The values in this table are calculated elastic constant C13, bulk modulus, Poisson's ratio and lattice parameter c for 16 crystals of the NiAs type, obtained with PET-OMAD-S as implemented in UPET.

| crystal | C13 (GPa) | bulk modulus (GPa) | Poisson's ratio | c (Å) |
|---|---|---|---|---|
| NiS | 121.56 | 145.19 | 0.436 | 5.0802 |
| CdSe | 54.73 | 69.03 | 0.416 | 6.5578 |
| InAu | 68.32 | 82.46 | 0.408 | 5.5004 |
| PtPb | 74.12 | 97.91 | 0.396 | 5.4799 |
| PdSb | 90.37 | 112.00 | 0.381 | 5.5812 |
| AlRu | 139.78 | 177.43 | 0.360 | 7.8272 |
| AlAs | 55.55 | 83.23 | 0.349 | 5.9308 |
| RhBi | 92.47 | 126.14 | 0.347 | 5.6297 |
| PtSn | 89.19 | 133.70 | 0.345 | 5.4386 |
| NiSb | 87.91 | 113.77 | 0.298 | 5.0807 |
| TiAs | 125.95 | 117.09 | 0.297 | 6.2423 |
| CoBi | 84.12 | 114.63 | 0.289 | 5.2630 |
| CoSb | 92.10 | 136.35 | 0.283 | 5.1169 |
| ScS | 85.46 | 97.17 | 0.262 | 6.3412 |
| VN | 192.38 | 322.11 | 0.210 | 5.2598 |
| TiO | 113.03 | 234.85 | 0.200 | 5.7527 |

- At 192.38 GPa, the elastic constant C13 of VN is the highest in the table. The lowest is that of CdSe, at 54.73 GPa.
- Where the bulk modulus is higher, the elastic constant C13 is mostly higher too.
- CoSb and TiAs go against this tendency. The bulk modulus of CoSb is higher (136.35 GPa against 117.09 GPa), yet its elastic constant C13 is lower: 92.10 GPa against 125.95 GPa.